## On the longitudinal speed of sound and volume per atom of crystals with the bcc structure

The following table holds calculated longitudinal speed of sound and volume per atom for 6 crystals with the bcc structure. The calculations used LDA and were run in GPAW 26.7.0.

| crystal | longitudinal speed of sound (km/s) | volume per atom (Å³) |
|---|---|---|
| Ta | 4.25 | 17.196 |
| W | 5.26 | 15.358 |
| Mo | 6.62 | 14.983 |
| V | 6.09 | 12.601 |
| Cr | 7.77 | 10.858 |
| Fe | 6.87 | 10.480 |

The volume per atom and the longitudinal speed of sound mostly move in opposite directions: crystals with a larger volume per atom usually show a lower longitudinal speed of sound. Compare Mo and V: the first has the larger volume per atom, 14.983 Å³ against 12.601 Å³, but its longitudinal speed of sound is higher, 6.62 km/s against 6.09 km/s. With 17.196 Å³, Ta has the largest volume per atom of all, while the volume per atom of Fe, 10.480 Å³, is the smallest in the table.